### Densities of states near the Fermi level across crystals of three elements

For 18 crystals of three elements, the table gives the densities of states near the Fermi level as revPBE calculations in Elk yield them. All calculations start from structures that PBE had already relaxed. Unlike the other columns, the mean atomic mass needs no calculation, since the formula fixes it.

| crystal | DOS within 0.2 eV of the Fermi level (states/eV per atom) | mean atomic mass (u) |
|---|---|---|
| Ta2VMn (P2/m) | 1.00 | 116.9 |
| Ta3AgW4 (Pm) | 0.72 | 173.3 |
| TiAl2Ag (P4/mmm) | 0.50 | 52.4 |
| In2CuSn (P3m1) | 0.48 | 103.0 |
| In2AuSn (P3m1) | 0.49 | 136.3 |
| LiGa2Rh (Heusler) | 0.41 | 62.3 |
| Nb2InC (P6_3/mmc) | 0.46 | 78.2 |
| LaCuAg (P-6m2) | 0.72 | 103.4 |
| Nb2SiC (R-3m) | 0.68 | 56.5 |
| AlNi2Mo (Heusler) | 0.87 | 60.1 |
| V2InC (P6_3/mmc) | 0.67 | 57.2 |
| Co3Pt2W5 (P4/mmm) | 0.66 | 148.6 |
| Hf2InC (P6_3/mmc) | 0.25 | 121.0 |
| AlGaNi2 (Heusler) | 0.44 | 53.5 |
| ZrHfN2 (P-6m2) | 0.28 | 74.4 |
| HfTaC2 (P4/mmm) | 0.27 | 95.9 |
| LiAl2Rh (Heusler) | 0.37 | 41.0 |
| HfNbC2 (P4/mmm) | 0.30 | 73.9 |

In this set, the mean atomic mass does not follow the density of states near the Fermi level in any recognizable way. Of all entries, Ta2VMn shows the highest density of states near the Fermi level (1.00 states/eV per atom), while Hf2InC shows the lowest (0.25 states/eV per atom). Of the crystals in the table, 4 contain hafnium. Their mean density of states near the Fermi level is 0.28 states/eV per atom, against 0.60 states/eV per atom for the remainder.